**Mean nearest-neighbour distance and density in crystals that contain oxygen**

Using SevenNet and SevenNet-l3i5+D3(BJ), I worked out the mean nearest-neighbour distance and density of 11 crystals that contain oxygen. The results are gathered in the table. The mean atomic mass is not a result of the calculations. I read it off the formula.

| crystal | structure | mean atomic mass (u) | mean nearest-neighbour distance (Å) | density (g/cm³) |
|---|---|---|---|---|
| Sr2ScBiO6 | C2/c | 52.52 | 2.20 | 6.21 |
| Ba2SrTi3O9 | P4mm | 43.32 | 2.09 | 5.66 |
| SrTiO3 | Amm2 | 36.70 | 2.08 | 5.06 |
| BaSr2Nb2O8 | R3m | 48.18 | 2.01 | 4.82 |
| MgZn5O6 | R3 | 37.27 | 1.98 | 5.11 |
| TaNbO5 | C2/m | 50.55 | 1.94 | 5.93 |
| Rb3Ta3B2O12 | P-62m | 50.64 | 1.86 | 6.19 |
| ScNbGe2O8 | I-4 | 34.26 | 1.84 | 5.57 |
| NbInGe2O8 | I-4m2 | 40.08 | 1.82 | 5.67 |
| HfSi2PbN4O2 | P1 | 52.99 | 1.78 | 6.18 |
| H2O | Cmc2_1 | 6.00 | 1.01 | 1.03 |

If I sort the table by density, Sr2ScBiO6 comes out on top at 6.21 g/cm³ and H2O at the bottom at 1.03 g/cm³. The mean atomic mass and the density largely move in step: the higher the one, the higher the other, as a rule. The rule does not hold for BaSr2Nb2O8 compared with ScNbGe2O8. Its mean atomic mass is higher (48.18 u versus 34.26 u), but its density is lower (4.82 g/cm³ versus 5.57 g/cm³). I find the comparison between BaSr2Nb2O8 and ScNbGe2O8 instructive. BaSr2Nb2O8 has the heavier atoms, but each takes up 16.588 Å³, against 10.213 Å³ in ScNbGe2O8. Since density is the mean atomic mass divided by the volume per atom, that larger volume is what makes BaSr2Nb2O8 the less dense crystal.